**Density, formation energy and mean nearest-neighbour distance of crystals that contain strontium**

Calculated density, formation energy and mean nearest-neighbour distance for 9 crystals that contain strontium. Method PET-OMat-S, program UPET 0.3.1. The mean atomic mass needs no calculation and is given from the formula.

```
crystal            density (g/cm³)  formation energy (eV/atom)  mean nearest-neighbour distance (Å)  mean atomic mass (u)
SrCd2P2 (P-3m1)              5.103                      -0.604                                 2.76                    75
SrLaI4 (C2/c)                5.032                      -1.677                                 3.36                   122
SrPd2BiP (I4mm)              8.047                      -0.644                                 2.69                   108
SrGeP2 (P3m1)                3.179                      -0.156                                 2.47                    56
SrAl2Si2 (P-3m1)             2.871                      -0.283                                 2.67                    40
SrCa (CsCl type)             2.229                       0.030                                 3.95                    64
Sr2LaIn (Heusler)            4.654                       0.024                                 3.68                   107
Sr2Al5Ga3 (P2)               3.922                      -0.314                                 2.78                    52
NaSrInHg (P4/nmm)            5.864                      -0.314                                 3.38                   107
```

Crystals with a higher density mostly have a lower formation energy. Sr2LaIn vs SrAl2Si2: the density of Sr2LaIn is higher (4.654 g/cm³ vs 2.871 g/cm³), its formation energy higher (0.024 eV/atom vs -0.283 eV/atom). Contrary to the trend. One more deviation concerns NaSrInHg and SrLaI4. Of the two, NaSrInHg has the higher density, 5.864 g/cm³ to 5.032 g/cm³. Its formation energy (-0.314 eV/atom) is nevertheless higher than that of SrLaI4 (-1.677 eV/atom).